Volume per atom and density of crystals of space group P4mm

Table 1 gives calculated values of volume per atom and density for 8 crystals of space group P4mm. The calculations used PBE and were run in VASP 6.6.1.

```
crystal  volume per atom (Å³)  density (g/cm³)
Ca3TlRh                 29.91              4.7
Sn4AsSe                 27.13              6.4
BeCd3S4                 23.40              4.2
Ca4B3                   22.91              2.0
ScTa3F                  18.45             10.9
GaB2As3                 17.84              4.9
Mg2ZnO3                 11.79              3.8
WSi2B2                  11.51              7.6
```

At 10.9 g/cm³, the density of ScTa3F is the highest in the set. At 2.0 g/cm³, that of Ca4B3 is the lowest. The table shows no clear relation between the volume per atom and the density. The density of a crystal follows from two quantities. These are the mean atomic mass and the volume per atom. Their ratio, in u per Å³, times 1.6605 gives the density in g/cm³.